Point defects in crystals that contain titanium: defect formation energy and maximum gap near the Fermi level

For 8 point defects in crystals that contain titanium, the table gives the defect formation energy and maximum gap near the Fermi level that PBE calculations in CP2K yield.

| crystal | crystal structure | defect | defect formation energy (eV) | max. gap near the Fermi level (eV) |
|---|---|---|---|---|
| TiO2 | Pnma | O interstitial, cell of 25 atoms | 5.565 | 2.24 |
| TiSi3O8 | C2/m | Ti-on-Si antisite (site 2 of 2), cell of 36 atoms | −1.003 | 1.36 |
| ZrTiPb2O6 | P4mm | O vacancy (next to 1 Ti), cell of 29 atoms | 4.733 | 1.25 |
| HfTiO4 | P2_1/m | O vacancy (2-fold site), cell of 23 atoms | 5.653 | 2.78 |
| ZrTi3O8 | P1 | O vacancy (site 8 of 8), cell of 23 atoms | 5.192 | 2.17 |
| LiTi2SbS6 | R3 | S interstitial, cell of 31 atoms | 0.995 | 0.30 |
| SrTiO3 | cubic perovskite | O interstitial, cell of 41 atoms | 3.846 | 1.35 |
| ZrHfTi2O8 | Pmm2 | Zr interstitial, cell of 25 atoms | 1.445 | 2.03 |

The maximum gap near the Fermi level ranges from 0.30 eV for the S interstitial in LiTi2SbS6 to 2.78 eV for the O vacancy in HfTiO4. Crystals with a larger maximum gap near the Fermi level mostly have a higher defect formation energy as well. The tendency does not hold for the Ti-on-Si antisite in TiSi3O8 and the O vacancy in ZrTiPb2O6. Although the Ti-on-Si antisite in TiSi3O8 has a larger maximum gap near the Fermi level (1.36 eV against 1.25 eV), its defect formation energy is lower than that of the O vacancy in ZrTiPb2O6 (−1.003 eV against 4.733 eV).